Using PBEsol within CP2K, we calculated the change in volume per atom and distance to the site's neighbours of 12 point defects in crystals that contain gallium. The results are collected in the table.

| crystal | crystal structure | defect | change in volume (%) | mean distance to neighbours (Å) |
|---|---|---|---|---|
| AlGaIn2Sb4 | Pmm2 | Pb-doped, cell of 32 atoms | 1.237 | 2.9666 |
| GaSb | zinc blende | Pb-doped, cell of 32 atoms | 2.783 | 2.9483 |
| Al2Ga3Sb5 | I-4m2 | 20% Bi | 2.247 | 2.7526 |
| Ga3InSb4 | P-43m | Ge-doped, cell of 32 atoms | −0.371 | 2.7347 |
| GaBSb2 | R3m | 25% Ge | 0.661 | 2.6568 |
| GaRu | P4/mmm | 25% In, −1.5% biaxial strain in the (001) plane | 4.566 | 2.6294 |
| Al2Ga2BiAs3 | Pm | S-doped, cell of 32 atoms | 0.212 | 2.5358 |
| Ga3In2As5 | R3m | Zn-doped, cell of 30 atoms | −2.004 | 2.4388 |
| Ga2BiSe4 | P4/nnc | Al-doped, cell of 28 atoms | 0.053 | 2.4332 |
| GaBP2 | R3m | 25% Cd | 1.838 | 2.3883 |
| Ga2O3 | R-3c | 25% Zr | 14.381 | 2.1421 |
| GaN | wurtzite | 25% Au | 5.908 | 2.1313 |

Of all entries, Ga2O3 with 25% Zr shows the largest change in volume per atom, 14.381 %, whereas the change in volume per atom of Zn-doped Ga3In2As5, −2.004 %, is the smallest. The change in volume per atom and the distance to the site's neighbours do not appear to be correlated in any systematic way for these crystals. Crystals that contain indium, 3 in number, show a mean change in volume per atom of −0.379 %, whereas the others show a mean of 3.628 %.